### Project table of crystals of space group P-4m2 with band gap and density

The table below lists the band gap and density of 9 crystals of space group P-4m2, all calculated with LAK in VASP.

```
crystal  band gap (eV)  density (g/cm³)
Zn3CdO4           0.80            5.770
ZnPbP2            0.00            5.520
YGaN2             1.06            5.144
Ga2PN             0.29            4.783
GaAlAs2           1.66            4.311
InBP2             0.91            4.238
Mg3CdO4           2.35            3.960
GaBP2             1.10            3.674
AlBP2             1.42            2.573
```

The highest density belongs to Zn3CdO4, with 5.770 g/cm³, and the lowest density to AlBP2, with 2.573 g/cm³. Where the band gap is larger, the density is usually lower. An exception to watch for is GaAlAs2. Its band gap of 1.66 eV is above the 1.10 eV of GaBP2, and still its density (4.311 g/cm³) is higher than that of GaBP2 (3.674 g/cm³). Split the table in two: the 3 crystals that contain boron average 3.495 g/cm³ in density, and the rest average 4.915 g/cm³.